Crystals that contain sodium and their mean nearest-neighbour distance, band gap and density

Here are 7 crystals that contain sodium. The columns show mean nearest-neighbour distance, band gap and density. These are calculated values. The method is PBE, and the program is SIESTA. One column is not computed: the mean atomic mass. It is taken from the formula.

| crystal | structure | mean nearest-neighbour distance (Å) | mean atomic mass (u) | band gap (eV) | density (g/cm³) |
|---|---|---|---|---|---|
| NaLi3H8N4 | C2 | 1.330 | 6.74 | 2.544 | 1.21 |
| NaHO | Cmcm | 1.436 | 13.33 | 2.844 | 1.98 |
| NaMgSb | P4/nmm | 3.021 | 56.35 | 1.049 | 3.34 |
| Cs2NaTaS4 | Fddd | 2.677 | 74.75 | 2.800 | 3.38 |
| NaInO2 | P6_3/mmc | 2.164 | 42.45 | 0.843 | 4.38 |
| Na2Bi2SO3 | Imm2 | 2.392 | 68.00 | 1.552 | 5.38 |
| K3NaPb8 | P3m1 | 3.548 | 149.82 | 0.000 | 6.87 |

Among these crystals, NaHO has the largest band gap. K3NaPb8 has the smallest one. The density and the band gap tend to move in opposite directions. A higher density usually comes with a smaller band gap. Not every pair fits. NaHO has the higher density, 1.98 g/cm³ compared with 1.21 g/cm³ for NaLi3H8N4. Its band gap, 2.844 eV, is larger than the 2.544 eV of NaLi3H8N4. A similar density does not mean a similar band gap. NaMgSb has 3.34 g/cm³ and Cs2NaTaS4 has 3.38 g/cm³. Yet their band gap values are 1.049 eV and 2.800 eV. A band gap calculated with PBE is usually smaller than the measured one.